Below are calculated density and mean nearest-neighbour distance for 14 crystals that contain germanium. Method: CHGNet 0.3.0, program: the chgnet package. No calculation is behind the mean atomic mass. It is read off the formula.

```
crystal	structure	density (g/cm³)	mean nearest-neighbour distance (Å)	mean atomic mass (u)
Ni3PdSi2Ge2	Pm	7.4	2.3694	60
CoNiSiGe	Pmn2_1	7.1	2.3078	55
Si3Ge2	Cm	3.5	2.3900	46
NbGe2	P6_222	8.0	2.7049	79
Ni2Ge	Pnma	8.8	2.3766	63
Si3Ge5	Amm2	3.9	2.4257	56
Ge2BiSbTe5	Cm	6.4	2.9714	124
SiGe	zinc blende	3.8	2.4314	50
NbMoSi2Ge2	F222	7.2	2.5966	65
WGeO5	I4mm	4.8	1.8289	48
RbGeI3	cubic perovskite	4.1	3.2468	108
HfTiSi2Ge2	F222	7.2	2.6980	71
Zn2GeSnP4	I-4	4.2	2.3944	56
Hf3Ge2	P4/mbm	11.9	2.7364	136
```

Crystals with a higher mean atomic mass mostly have a larger mean nearest-neighbour distance as well, though not in every case. Compare Ni3PdSi2Ge2 and SiGe: Ni3PdSi2Ge2 has a mean atomic mass of 60 u and SiGe one of 50 u, so Ni3PdSi2Ge2 has the higher mean atomic mass. Its mean nearest-neighbour distance is smaller, though: 2.3694 Å for Ni3PdSi2Ge2, 2.4314 Å for SiGe. The largest mean nearest-neighbour distance belongs to RbGeI3 (3.2468 Å), the smallest to WGeO5 (1.8289 Å). Calculations like these don't tell us whether all of these crystals can actually be made. Some of them exist only on paper.